Below are the Fermi velocity and density of states near the Fermi level for 13 crystals of three elements, calculated with r2SCAN as implemented in VASP. Before these calculations, all structures had been relaxed with PBE. The mean atomic mass is included for reference and follows from the formula, not from any calculation.

| crystal | mean Fermi velocity (×10⁵ m/s) | DOS within 0.2 eV of the Fermi level (states/eV per atom) | mean atomic mass (u) |
|---|---|---|---|
| NaZrS2 (R3m) | 5.0 | 0.400 | 44.6 |
| Ti2AlGa (Cmmm) | 3.7 | 0.737 | 48.1 |
| Ti2SiGe (P4/mmm) | 3.9 | 0.559 | 49.1 |
| LiZn2Ru (Heusler) | 5.6 | 0.415 | 59.7 |
| VRuSi (half-Heusler) | 2.4 | 1.458 | 60.0 |
| TaMoN2 (Pmm2) | 4.5 | 0.383 | 76.2 |
| TaMoN2 (P-3m1) | 6.2 | 0.398 | 76.2 |
| CoAg2Ru (Heusler) | 3.2 | 0.939 | 93.9 |
| Cd2TeS (R-3m) | 4.6 | 0.210 | 96.1 |
| AlAgAu (R3m) | 10.4 | 0.274 | 110.6 |
| Cd2BiCl (P-6m2) | 4.7 | 0.231 | 117.3 |
| PdPtSn2 (P-3m1) | 9.1 | 0.408 | 134.7 |
| ErPtBi (half-Heusler) | 1.2 | 0.895 | 190.4 |

Crystals with a higher Fermi velocity tend to have a lower density of states near the Fermi level, though the trend is not strict. This does not hold for PdPtSn2 and Cd2TeS: the Fermi velocity of PdPtSn2 is higher (9.1 ×10⁵ m/s compared with 4.6 ×10⁵ m/s), but its density of states near the Fermi level is higher, 0.408 states/eV per atom against 0.210 states/eV per atom. Likewise, the Fermi velocity of LiZn2Ru is higher than that of TaMoN2 (Pmm2) (5.6 ×10⁵ m/s compared with 4.5 ×10⁵ m/s), although its density of states near the Fermi level (0.415 states/eV per atom) is higher than the 0.383 states/eV per atom found for TaMoN2 (Pmm2).